For 7 crystals that contain tungsten, the formation energy, volume per atom and density were calculated with PBE in CP2K, and the table gathers the results. No calculation is behind the mean atomic mass. The formula of each crystal determines it.

```
crystal,formation energy (eV/atom),volume per atom (Å³),mean atomic mass (u),density (g/cm³)
TaWSe8 (P422),-0.3399,23.26,99.66,7.11
ZrHf2W3N6 (P3),-1.1382,11.62,90.31,12.91
TiV2W (Heusler),0.0065,14.87,83.40,9.31
Ti3W (R-3m),0.0542,16.55,81.86,8.21
ZrWN2 (P-6),-1.0949,11.78,75.77,10.68
ReW2O9 (Cmmm),-2.0376,14.93,58.16,6.47
ReWMoO9 (P2/m),-1.9077,15.01,50.83,5.62
```

Sorting the table by volume per atom reveals a broad trend: crystals with a larger volume per atom mostly have a lower density. The rule does not hold for every pair. TaWSe8 has a larger volume per atom than ReWMoO9 (23.26 Å³ against 15.01 Å³), yet a higher density (7.11 g/cm³ against 5.62 g/cm³). The atoms of TaWSe8 average 99.66 u, those of ReWMoO9 only 50.83 u. Since density equals mean atomic mass divided by volume per atom, this difference in mass is enough to make TaWSe8 the denser crystal despite its larger volume per atom. Similar volumes per atom, 14.87 Å³ for TiV2W and 15.01 Å³ for ReWMoO9, go here with clearly different densities, 9.31 g/cm³ and 5.62 g/cm³. At the top stands TaWSe8, whose volume per atom of 23.26 Å³ is the largest in the table. At the other end lies ZrHf2W3N6, at 11.62 Å³. With PBE, crystals usually come out slightly too large, so their densities are slightly too low.